A table of minimum direct gap and electron affinity for films with (11-20) faces that contain selenium

For 8 films with (11-20) faces that contain selenium we calculated the minimum direct gap and electron affinity with r2SCAN, using VASP 6.6.1, and the results are collected in the table below.

| crystal | crystal structure | film | minimum direct gap (eV) | electron affinity (eV) |
|---|---|---|---|---|
| HgSe(11-20) | wurtzite | 8.9 Å | 1.1 | 4.6 |
| MgHgSe2(11-20) | R3m | 8.6 Å | 1.8 | 4.3 |
| SnPb2Se3(11-20) | P-3m1 | 8.6 Å | 1.2 | 3.5 |
| MgSnPbSe3(11-20) | P3m1 | 8.3 Å | 1.8 | 3.3 |
| MgZnSe2(11-20) | P3m1 | 6.2 Å | 3.0 | 3.2 |
| Zn5Te4Se(11-20) | R3m | 4.2 Å | 2.9 | 2.8 |
| MgPbSe2(11-20) | R-3m | 4.1 Å | 2.9 | 2.8 |
| Ca2TeSe(11-20) | R3m | 9.5 Å | 2.9 | 2.5 |

As a rule, though not in every case, the crystals with a larger minimum direct gap are those with a smaller electron affinity. MgZnSe2(11-20) and Ca2TeSe(11-20) go against this tendency: with a minimum direct gap of 3.0 eV, MgZnSe2(11-20) exceeds Ca2TeSe(11-20) (2.9 eV) in this respect, yet its electron affinity, 3.2 eV, is larger than that of Ca2TeSe(11-20), 2.5 eV. Of all the crystals listed, MgZnSe2(11-20) has the largest minimum direct gap (3.0 eV) and HgSe(11-20) the smallest (1.1 eV).